# Calculated change in volume per atom and density of states near the Fermi level for copper-doped crystals

Below are change in volume per atom and density of states near the Fermi level of 19 copper-doped crystals. All values come from r2SCAN calculations run in the unnamed plane-wave code.

| crystal | crystal structure | defect | change in volume (%) | DOS within 0.4 eV of the Fermi level (states/eV per atom) |
|---|---|---|---|---|
| CdO | rock salt | Cu-doped, cell of 32 atoms | -1.2 | 0.09 |
| Co3NiSi8 | I4/mmm | Cu-doped, cell of 48 atoms | 0.4 | 0.22 |
| MnGa4 | Im-3m | Cu-doped, cell of 30 atoms | -0.6 | 0.25 |
| Sn | diamond | Cu-doped, cell of 32 atoms | -2.2 | 0.27 |
| Mn3N2 | I4/mmm | Cu-doped, cell of 40 atoms | -0.4 | 0.30 |
| Co3NiSi4 | R3 | Cu-doped, cell of 32 atoms | 0.6 | 0.35 |
| MoN | P6_3mc | Cu-doped, cell of 32 atoms | -0.2 | 0.40 |
| AlNi | CsCl type | Cu-doped, cell of 32 atoms | -0.6 | 0.46 |
| AlCo | CsCl type | Cu-doped, cell of 32 atoms | 0.9 | 0.47 |
| TiAu | P4/nmm | Cu-doped, cell of 32 atoms | -0.9 | 0.53 |
| Li4TiNb3 | R-3m | Cu-doped, −1% biaxial strain in the (111) plane, cell of 32 atoms | -0.3 | 0.61 |
| AlNi3 | Cu3Au type | Cu-doped, cell of 32 atoms | 0.3 | 0.61 |
| La2GaIn | P4/mmm | Cu-doped, cell of 32 atoms | -0.4 | 0.64 |
| VIr3 | I4/mmm | Cu-doped, cell of 32 atoms | -0.4 | 0.72 |
| LaAu | Cmcm | Cu-doped, −0.5% biaxial strain in the (001) plane, cell of 24 atoms | -0.5 | 0.74 |
| Co3Rh | Cu3Au type | Cu-doped, cell of 32 atoms | -0.7 | 0.78 |
| FeIr4 | I4/m | Cu-doped, cell of 30 atoms | -0.1 | 0.78 |
| Ru | fcc | Cu-doped, cell of 27 atoms | -0.3 | 0.98 |
| V3Pt | Pm-3n | Cu-doped, cell of 32 atoms | -0.8 | 1.15 |

The change in volume per atom ranges from -2.2 % for Cu-doped Sn to 0.9 % for Cu-doped AlCo. Knowing the density of states near the Fermi level of a crystal here says little about its change in volume per atom.